**Table: elastic constant C12, Poisson's ratio and lattice parameter a, crystals of space group I4/m that contain platinum**

The table lists elastic constant C12, Poisson's ratio and lattice parameter a for 6 crystals of space group I4/m that contain platinum, all calculated with EAM in LAMMPS 22 Jul 2025.

```json
[
  {"crystal": "TaPt4", "C12 (GPa)": 200.52, "Poisson's ratio": 0.44, "a (Å)": 6.24},
  {"crystal": "AlPt4", "C12 (GPa)": 212.13, "Poisson's ratio": 0.39, "a (Å)": 6.19},
  {"crystal": "Pt4W", "C12 (GPa)": 199.41, "Poisson's ratio": 0.42, "a (Å)": 6.25},
  {"crystal": "CoNi2Pt12", "C12 (GPa)": 228.09, "Poisson's ratio": 0.38, "a (Å)": 6.07},
  {"crystal": "Co2NiPt12", "C12 (GPa)": 231.91, "Poisson's ratio": 0.38, "a (Å)": 6.07},
  {"crystal": "Ni2CuPt12", "C12 (GPa)": 223.40, "Poisson's ratio": 0.38, "a (Å)": 6.07}
]
```

The 3 crystals that contain nickel have a mean Poisson's ratio of 0.38, the others one of 0.42. There is a general tendency here for a higher Poisson's ratio to go with a larger lattice parameter a. TaPt4 goes against this: its Poisson's ratio is higher than that of Pt4W (0.44 against 0.42), yet its lattice parameter a of 6.24 Å is smaller than the 6.25 Å of Pt4W.